Tabulated lattice parameter c and mean nearest-neighbour distance for crystals of space group Fmmm

For 10 crystals of space group Fmmm, the lattice parameter c and mean nearest-neighbour distance were computed with the unnamed code using r2SCAN+SOC. The values are collected in the table below. As for the mean atomic mass, it follows from the formula alone and is not a product of the calculations.

```
crystal   c (Å)  mean atomic mass (u)  mean nearest-neighbour distance (Å)
NbW2Si6   13.71                  69.9                                2.620
TaW2      13.56                 182.9                                2.736
VW2Si6    13.50                  65.2                                2.573
InRu2Pb3   9.44                 156.4                                2.824
ZrTaSi     9.16                 100.1                                2.674
HfTaSi     9.07                 129.2                                2.653
TaNbSi     8.75                 100.6                                2.603
NbMoSi     8.63                  72.3                                2.570
TaMoSi     8.60                 101.7                                2.561
TiMoSi     8.59                  57.3                                2.542
```

Within this set, NbW2Si6 shows the largest lattice parameter c and TiMoSi the smallest. The table shows a general tendency for the mean nearest-neighbour distance to rise with the lattice parameter c, even if individual crystals depart from it. The tendency is not without exceptions. Thus NbW2Si6 has a larger lattice parameter c than InRu2Pb3 (13.71 Å against 9.44 Å), yet its mean nearest-neighbour distance is smaller: 2.620 Å compared with 2.824 Å. The 3 crystals that contain tungsten have a mean lattice parameter c of 13.59 Å, compared with 8.89 Å for the rest.